## Calculated defect formation energy and density of states near the Fermi level for point defects in crystals that contain tellurium

The table lists defect formation energy and density of states near the Fermi level for 15 point defects in crystals that contain tellurium, calculated with rev-vdW-DF2 in VASP 6.6.1.

<table>
<tr><th>crystal</th><th>crystal structure</th><th>defect</th><th>defect formation energy (eV)</th><th>DOS within 0.4 eV of the Fermi level (states/eV per atom)</th></tr>
<tr><td>TaWTeS3</td><td>P3m1</td><td>Te-on-W antisite, cell of 24 atoms</td><td>4.10</td><td>0.512</td></tr>
<tr><td>TiMo3Te6Se2</td><td>P3m1</td><td>Mo vacancy (site 3 of 3), cell of 35 atoms</td><td>3.32</td><td>0.521</td></tr>
<tr><td>CrWTe4</td><td>P-6m2</td><td>W-on-Te antisite (next to 3 Cr), cell of 24 atoms</td><td>3.32</td><td>0.386</td></tr>
<tr><td>NbMoTe4</td><td>P-6m2</td><td>Nb vacancy, cell of 23 atoms</td><td>2.51</td><td>0.352</td></tr>
<tr><td>Hf2TeSeS2</td><td>Pm</td><td>Te vacancy, cell of 23 atoms</td><td>2.42</td><td>0.368</td></tr>
<tr><td>NbWTe2Se2</td><td>P-6m2</td><td>W vacancy, cell of 23 atoms</td><td>2.14</td><td>0.639</td></tr>
<tr><td>NbWTe2S2</td><td>P-6m2</td><td>Nb vacancy, cell of 23 atoms</td><td>1.70</td><td>0.381</td></tr>
<tr><td>NiTeSe</td><td>P3m1</td><td>Te vacancy, cell of 26 atoms</td><td>1.43</td><td>0.581</td></tr>
<tr><td>TiMoTe2S2</td><td>P-6m2</td><td>S vacancy, cell of 23 atoms</td><td>1.32</td><td>0.508</td></tr>
<tr><td>GaGe2SbTe5</td><td>P3m1</td><td>Te-on-Ga antisite, cell of 36 atoms</td><td>0.58</td><td>0.309</td></tr>
<tr><td>TiMoTe2Se2</td><td>P3m1</td><td>Te-on-Se antisite (next to 3 Mo), cell of 24 atoms</td><td>0.51</td><td>0.464</td></tr>
<tr><td>Sc2GaAuTe5</td><td>P3m1</td><td>Au interstitial, cell of 37 atoms</td><td>0.00</td><td>0.342</td></tr>
<tr><td>PtGeSb2Te5</td><td>P3m1</td><td>Sb vacancy (site 2 of 2), cell of 35 atoms</td><td>-0.43</td><td>0.479</td></tr>
<tr><td>TiWMo2Te8</td><td>Pmm2</td><td>Ti-on-Mo antisite (site 1 of 2), cell of 24 atoms</td><td>-0.58</td><td>0.656</td></tr>
<tr><td>TaWTe4</td><td>P-6m2</td><td>O interstitial, cell of 25 atoms</td><td>-2.50</td><td>0.434</td></tr>
</table>

The density of states near the Fermi level is highest for the Ti-on-Mo antisite in TiWMo2Te8, at 0.656 states/eV per atom, and lowest for the Te-on-Ga antisite in GaGe2SbTe5, at 0.309 states/eV per atom. Across these crystals, the defect formation energy gives no clear indication of the density of states near the Fermi level. Of the crystals listed, 4 contain titanium. Their mean density of states near the Fermi level is 0.537 states/eV per atom, compared with 0.435 states/eV per atom for the others.

Defect energies are for neutral defects, with atoms exchanged with the pure elements.